**Films with (11-20) faces: density of states near the Fermi level and work function**

Here are 6 films with (11-20) faces with their density of states near the Fermi level and work function. The values were calculated with MS2, using GPAW. The structures were not relaxed with the same method. That step had been done with PBE beforehand.

| crystal | crystal structure | film | DOS within 0.2 eV of the Fermi level (states/eV per atom) | work function (eV) |
|---|---|---|---|---|
| ZnSiAsP(11-20) | R3m | 9.7 Å | 0.2 | 4.939 |
| ZrTaCN(11-20) | R3m | 8.0 Å | 0.4 | 3.339 |
| PdSe(11-20) | NiAs type | 3.9 Å | 0.9 | 4.795 |
| VB2(11-20) | P6/mmm | 9.0 Å | 0.4 | 5.149 |
| W6Mo(11-20) | R-3 | 6.0 Å | 1.0 | 4.534 |
| TiSiN2(11-20) | R-3m | 8.3 Å | 0.3 | 4.271 |

The work function does not follow the density of states near the Fermi level in any obvious way in this set. W6Mo(11-20) has the highest density of states near the Fermi level in the table, at 1.0 states/eV per atom. The lowest density of states near the Fermi level belongs to ZnSiAsP(11-20), at 0.2 states/eV per atom.